# Crystals of space group Cm: volume per atom, bulk modulus and Debye temperature from calculations

Let's start with the table. It holds the volume per atom, bulk modulus and Debye temperature of 17 crystals of space group Cm, all computed with PBEsol in the unnamed code.

| crystal | volume per atom (Å³) | bulk modulus (GPa) | elastic Debye temperature (K) |
|---|---|---|---|
| KLi3Tl2I3Br3 | 29.844 | 20 | 142 |
| In6SbAs4P | 28.693 | 54 | 231 |
| MgZn2Te2Se | 27.522 | 47 | 216 |
| AlGaIn4As6 | 26.224 | 59 | 266 |
| Mg4Zn2Te3S3 | 26.101 | 48 | 239 |
| Mg2ZnHgTeS3 | 24.430 | 55 | 232 |
| ZnGaAgSe3 | 23.666 | 61 | 229 |
| Ga3SbAsP | 23.520 | 67 | 326 |
| Zn3Ga3Sb2AsS3 | 22.985 | 62 | 304 |
| Al6SbAsP4 | 22.094 | 77 | 436 |
| Al3Ga2InP6 | 21.099 | 82 | 436 |
| Al4AsP3 | 21.025 | 83 | 483 |
| Ga7AsP6 | 20.449 | 83 | 416 |
| HfTiPb2N4 | 16.612 | 82 | 265 |
| WMoSiGe3 | 14.477 | 195 | 536 |
| Sc2SiSnO7 | 12.822 | 123 | 497 |
| W2PN3 | 10.881 | 299 | 570 |

The volume per atom is largest for KLi3Tl2I3Br3 (29.844 Å³) and smallest for W2PN3 (10.881 Å³). As a rough pattern, crystals with a larger volume per atom tend to have a lower bulk modulus, though not every pair follows it. One pair that breaks the pattern is Al4AsP3 and HfTiPb2N4. The volume per atom of Al4AsP3 is 21.025 Å³ and that of HfTiPb2N4 is 16.612 Å³, yet the bulk modulus of Al4AsP3, 83 GPa, is higher than the 82 GPa of HfTiPb2N4. Group the crystals into those that contain magnesium, 3 of them, and the others. The mean volume per atom is 26.018 Å³ for the first group and 21.028 Å³ for the second.